## The minimum direct gap and formation energy of crystals that contain yttrium

With PBE in SIESTA, the minimum direct gap and formation energy were calculated for 13 crystals that contain yttrium, and the table collects the results. Unlike the other columns, the mean atomic mass is fixed by the formula alone.

```json
[
  {"crystal": "La5YO9", "structure": "P3m1", "minimum direct gap (eV)": 3.882, "mean atomic mass (u)": 61.83, "formation energy (eV/atom)": -3.4912},
  {"crystal": "YTaO4", "structure": "I-4m2", "minimum direct gap (eV)": 2.990, "mean atomic mass (u)": 55.64, "formation energy (eV/atom)": -3.2632},
  {"crystal": "Y3InN4", "structure": "C2/m", "minimum direct gap (eV)": 1.405, "mean atomic mass (u)": 54.70, "formation energy (eV/atom)": -1.4480},
  {"crystal": "YAl2In3N6", "structure": "Cm", "minimum direct gap (eV)": 1.031, "mean atomic mass (u)": 47.61, "formation energy (eV/atom)": -0.6923},
  {"crystal": "Y2O3", "structure": "Ia-3", "minimum direct gap (eV)": 4.160, "mean atomic mass (u)": 45.16, "formation energy (eV/atom)": -3.6708},
  {"crystal": "LaYSc2O6", "structure": "P-6m2", "minimum direct gap (eV)": 3.157, "mean atomic mass (u)": 41.37, "formation energy (eV/atom)": -3.5726},
  {"crystal": "LaYSc2O6", "structure": "R32", "minimum direct gap (eV)": 3.946, "mean atomic mass (u)": 41.37, "formation energy (eV/atom)": -3.5725},
  {"crystal": "LuYV2O8", "structure": "I-4m2", "minimum direct gap (eV)": 2.839, "mean atomic mass (u)": 41.15, "formation energy (eV/atom)": -3.0638},
  {"crystal": "Y2ScAlN4", "structure": "R3m", "minimum direct gap (eV)": 1.185, "mean atomic mass (u)": 38.22, "formation energy (eV/atom)": -1.7018},
  {"crystal": "Y2ScAlN4", "structure": "R-3m", "minimum direct gap (eV)": 1.298, "mean atomic mass (u)": 38.22, "formation energy (eV/atom)": -1.7136},
  {"crystal": "YNbSi2O8", "structure": "I-4", "minimum direct gap (eV)": 2.681, "mean atomic mass (u)": 30.50, "formation energy (eV/atom)": -2.8340},
  {"crystal": "YScAl2O6", "structure": "R32", "minimum direct gap (eV)": 4.009, "mean atomic mass (u)": 28.38, "formation energy (eV/atom)": -3.2851},
  {"crystal": "YSc4B2N7", "structure": "Cm", "minimum direct gap (eV)": 0.833, "mean atomic mass (u)": 27.74, "formation energy (eV/atom)": -1.4719}
]
```

A higher formation energy mostly goes with a smaller minimum direct gap. A counterexample is YScAl2O6, whose formation energy of -3.2851 eV/atom is higher than the -3.5726 eV/atom of LaYSc2O6 (P-6m2), while its minimum direct gap, 4.009 eV, is larger than the 3.157 eV found for LaYSc2O6 (P-6m2). Y3InN4 likewise departs from the trend. With a higher formation energy than Y2ScAlN4 (R3m) (-1.4480 eV/atom against -1.7018 eV/atom), it has a minimum direct gap that is larger, 1.405 eV against 1.185 eV. In the table, the largest minimum direct gap belongs to Y2O3 (4.160 eV) and the smallest minimum direct gap to YSc4B2N7 (0.833 eV).